**Comparing crystals that contain ruthenium by density of states near the Fermi level, Fermi velocity and net spin moment per atom**

In this example, FLEUR MaX-R8.1 and LDA (VWN) were used to calculate the density of states near the Fermi level, Fermi velocity and net spin moment per atom for 9 crystals that contain ruthenium, and the results are collected in the table below. The structures used here were relaxed beforehand with a different method, PBE.

```
crystal   structure  DOS within 0.2 eV of the Fermi level (states/eV per atom)  mean Fermi velocity (×10⁵ m/s)  net moment per atom (μB)
Fe2NiRu      P4/mmm                                                        1.8                            1.74                      1.55
FeRu           Cmmm                                                        1.4                            3.51                      1.52
FeRu      CsCl type                                                        1.4                            3.65                      1.45
CoPdPtRu       Pmmm                                                        1.6                            2.91                      0.64
Co2IrRu      P4/mmm                                                        1.4                            3.77                      0.42
TiNbCoRu       P4mm                                                        1.1                            2.51                      0.27
TiTaCoRu       P4mm                                                        1.1                            2.68                      0.22
TiCoRuW        P4mm                                                        0.9                            2.98                      0.09
CoRuSiGe       P4mm                                                        0.7                            2.86                      0.08
```

As a general pattern, the density of states near the Fermi level tends to be higher where the net spin moment per atom is larger. Some crystals may not follow it. Looking closely, FeRu (Cmmm) and CoPdPtRu do not fit the pattern. The net spin moment per atom is 1.52 μB for FeRu (Cmmm) and 0.64 μB for CoPdPtRu, while the density of states near the Fermi level is 1.4 states/eV per atom for FeRu (Cmmm) and 1.6 states/eV per atom for CoPdPtRu, so the density of states near the Fermi level of FeRu (Cmmm) is lower. Looking down the column, Fe2NiRu has the largest net spin moment per atom in the table (1.55 μB), while CoRuSiGe has the smallest (0.08 μB). These results do not tell us which of the crystals can be made. Some of them have only ever existed on paper.